# Films with (11-20) faces that contain oxygen: mean nearest-neighbour distance, maximum atomic spin moment and work function

The mean nearest-neighbour distance, maximum atomic spin moment and work function given here for 7 films with (11-20) faces that contain oxygen are computed values. They come from PBEsol calculations carried out with VASP 6.6.1.

```
crystal         crystal structure   film  mean nearest-neighbour distance (Å)  max. spin moment of an atom (μB)  work function (eV)
TiSbO3(11-20)                 R3m  8.5 Å                               1.9159                              0.37                 3.3
CoPtO2(11-20)                R-3m  5.6 Å                               1.8748                              1.61                 4.9
Pr2SeO2(11-20)              P-3m1  3.9 Å                               2.3126                              1.89                 3.0
LaCeO3(11-20)                P3m1  3.9 Å                               2.1965                              0.79                 1.6
CoPdO2(11-20)                R-3m  5.6 Å                               1.8673                              1.43                 4.8
MnAsO3(11-20)                 R3m  8.2 Å                               1.8440                              3.77                 5.3
MgFeO2(11-20)                R-3m  5.9 Å                               1.9983                              3.52                 3.3
```

Crystals with a larger work function tend to have a smaller mean nearest-neighbour distance. The trend is not strict. Compare CoPtO2(11-20) with CoPdO2(11-20). The work function is 4.9 eV for CoPtO2(11-20) and 4.8 eV for CoPdO2(11-20). The mean nearest-neighbour distance, however, is 1.8748 Å for CoPtO2(11-20) and 1.8673 Å for CoPdO2(11-20), so that of CoPtO2(11-20) is larger. Of all crystals listed, MnAsO3(11-20) has the largest work function (5.3 eV). LaCeO3(11-20) has the smallest work function (1.6 eV).